Crystals that contain niobium, calculated density and mean nearest-neighbour distance

Calculated values of density and mean nearest-neighbour distance for 12 crystals that contain niobium follow. Method: SevenNet-l3i5. Program: SevenNet. The formula, not the calculation, gives the mean atomic mass. Such calculations leave open whether all of these crystals can be made, and some have never existed beyond paper.

| crystal | structure | density (g/cm³) | mean atomic mass (u) | mean nearest-neighbour distance (Å) |
|---|---|---|---|---|
| NbWC2 | P-6m2 | 11.305 | 75.19 | 2.2235 |
| Nb3In | Pm-3n | 8.582 | 98.38 | 2.7489 |
| HfNbAlC | P3m1 | 8.181 | 77.60 | 2.3968 |
| Nb2CN | P4/mmm | 7.816 | 52.96 | 2.2401 |
| Zr2NbN3 | P-3m1 | 7.428 | 52.90 | 2.2696 |
| NbBiO4 | Pnna | 6.909 | 60.98 | 1.9740 |
| Ba3SrNb2O9 | P-3m1 | 5.596 | 55.29 | 2.1994 |
| NbO2 | I4_1/amd | 5.518 | 41.63 | 2.0398 |
| SrCaNb2O6 | P4mm | 5.002 | 40.95 | 2.1600 |
| MgNb2O6 | P-42_1m | 4.694 | 34.01 | 1.9513 |
| Ti3NbO8 | C2/m | 4.529 | 30.37 | 1.9860 |
| NaNbO3 | Amm2 | 4.162 | 32.78 | 2.0278 |

The mean nearest-neighbour distance is largest for Nb3In and smallest for MgNb2O6, at 2.7489 Å and 1.9513 Å. Where the mean nearest-neighbour distance is larger, the density is mostly higher as well.

The tendency fails for SrCaNb2O6 compared with NbBiO4: mean nearest-neighbour distance 2.1600 Å against 1.9740 Å, yet density 5.002 g/cm³ against 6.909 g/cm³, so its density is lower despite its larger mean nearest-neighbour distance. The mean nearest-neighbour distance of NbWC2 (2.2235 Å) nearly matches that of Ba3SrNb2O9 (2.1994 Å), while the density differs clearly, 11.305 g/cm³ against 5.596 g/cm³.